Calculations with rVV10 in the unnamed plane-wave code provide the volume per atom and lattice parameter b of the 8 crystals of space group Pmm2 gathered in the table below. The column of mean atomic masses is derived from the formulae and does not depend on the calculations.

| crystal | volume per atom (Å³) | mean atomic mass (u) | b (Å) |
|---|---|---|---|
| Mg2ZnSn5O8 | 17.32 | 52.2 | 5.57 |
| MgZn2Sn5O8 | 17.38 | 54.8 | 5.56 |
| SrPbPCl | 38.81 | 90.3 | 5.10 |
| BaPbNCl | 27.73 | 98.5 | 5.75 |
| SrPbPBr | 41.16 | 101.4 | 4.96 |
| BaPbPCl | 32.13 | 102.7 | 6.36 |
| SrPbPI | 44.11 | 113.2 | 4.90 |
| BaPbAsCl | 33.24 | 113.7 | 6.53 |

The volumes per atom range from 17.32 Å³ for Mg2ZnSn5O8 up to 44.11 Å³ for SrPbPI. The mean atomic mass broadly follows the volume per atom, so that crystals whose volume per atom is larger tend to have a mean atomic mass that is higher too.

A departure from this tendency is seen for SrPbPCl and BaPbPCl. Of the two, SrPbPCl has the larger volume per atom, 38.81 Å³ compared with 32.13 Å³, whereas its mean atomic mass, 90.3 u, is lower than the 102.7 u of BaPbPCl. Grouping the crystals shows a mean volume per atom of 41.36 Å³ for the 3 that contain strontium, set against 25.56 Å³ for all the others. The volume per atom increases throughout the series BaPbNCl 27.73 Å³, BaPbPCl 32.13 Å³, BaPbAsCl 33.24 Å³, in which one element descends its group of the periodic table.